# Calculated density, mean nearest-neighbour distance and formation energy of crystals of three elements

This table gives density, mean nearest-neighbour distance and formation energy for 9 crystals of three elements. The values are not measured. They were calculated with PET-OMAD-S, using UPET 0.3.1.

| crystal | structure | density (g/cm³) | mean nearest-neighbour distance (Å) | formation energy (eV/atom) |
|---|---|---|---|---|
| Si2Ge3Sn | Cmc2_1 | 4.67 | 2.435 | 0.031 |
| Zr3TiH8 | I4/mmm | 5.38 | 1.969 | -0.644 |
| La3GaBr3 | Pm-3m | 5.42 | 3.029 | -1.473 |
| La2CdS4 | I-42d | 5.43 | 2.706 | -1.537 |
| GaBSb2 | P3m1 | 5.92 | 2.376 | 0.278 |
| In3Te2S | P-3m1 | 6.58 | 2.935 | -0.332 |
| Zn5Te3Se2 | C2/m | 6.84 | 2.651 | -0.256 |
| Nb3VC2 | P3m1 | 7.51 | 2.132 | -0.504 |
| Hf2NbN3 | Cmcm | 12.25 | 2.200 | -1.697 |

Knowing the density of a crystal in this table does not tell us much about its mean nearest-neighbour distance. The largest mean nearest-neighbour distance in the table belongs to La3GaBr3 (3.029 Å), and the smallest to Zr3TiH8 (1.969 Å).